## Table of densities for crystals of space group Im-3m

VASP 6.6.1 calculations at the PBE level provide the densities listed here for 6 crystals of space group Im-3m. No calculation is involved in the mean atomic mass, which is taken from the formula. Typically, PBE slightly overestimates volumes and therefore slightly underestimates densities.

```json
[
  {"crystal": "K4BeCl3", "density (g/cm³)": 1.9, "mean atomic mass (u)": 34.0},
  {"crystal": "Al5C3", "density (g/cm³)": 3.0, "mean atomic mass (u)": 21.4},
  {"crystal": "InTe4", "density (g/cm³)": 6.0, "mean atomic mass (u)": 125.0},
  {"crystal": "Sn4H", "density (g/cm³)": 6.6, "mean atomic mass (u)": 95.2},
  {"crystal": "Hf4Cl", "density (g/cm³)": 11.2, "mean atomic mass (u)": 149.9},
  {"crystal": "Pt4As", "density (g/cm³)": 15.6, "mean atomic mass (u)": 171.0}
]
```

The highest density in the table belongs to Pt4As (15.6 g/cm³), the lowest to K4BeCl3 (1.9 g/cm³). The table shows a tendency for a higher density to go along with a higher mean atomic mass. Not every pair follows this. For Al5C3, the density is higher than for K4BeCl3 (3.0 g/cm³ against 1.9 g/cm³), but the mean atomic mass is lower (21.4 u against 34.0 u). More room per atom explains why K4BeCl3 is less dense than Al5C3 even with heavier atoms. Its volume per atom is 30.24 Å³, compared with 12.02 Å³ for Al5C3, and density is mean atomic mass divided by volume per atom.